### Table of density of states near the Fermi level and formation energy for crystals that contain cobalt

The 8 crystals that contain cobalt in the table below were calculated with PBEsol in GPAW, and for each we give the density of states near the Fermi level and formation energy.

| crystal | DOS within 0.2 eV of the Fermi level (states/eV per atom) | formation energy (eV/atom) |
|---|---|---|
| Co3Ru2W (P3m1) | 1.148 | 0.1906 |
| Mn3Co3Sn2 (P4mm) | 1.134 | 0.1023 |
| Fe3CoNi2 (P3m1) | 0.866 | 0.0191 |
| CoMo2 (I4/mcm) | 1.046 | -0.0076 |
| LiCo4Bi2P (P4/mmm) | 1.109 | -0.0854 |
| CoNiSe2 (P-3m1) | 0.848 | -0.2482 |
| CoNi2Si6 (P-3m1) | 0.171 | -0.5134 |
| ZrHfCo4Ge4 (Cmmm) | 0.635 | -0.5211 |

Of all the entries, Co3Ru2W reaches the highest density of states near the Fermi level (1.148 states/eV per atom), while CoNi2Si6 has the lowest density of states near the Fermi level (0.171 states/eV per atom). Crystals with a higher density of states near the Fermi level tend to have a higher formation energy as well, though not necessarily without exceptions. Compare LiCo4Bi2P and Fe3CoNi2. LiCo4Bi2P has the higher density of states near the Fermi level, 1.109 states/eV per atom against 0.866 states/eV per atom, yet the formation energy of LiCo4Bi2P, at -0.0854 eV/atom, is lower than the 0.0191 eV/atom of Fe3CoNi2. Of the crystals listed, 3 contain nickel. Their density of states near the Fermi level averages 0.628 states/eV per atom, against 1.014 states/eV per atom for the remaining ones.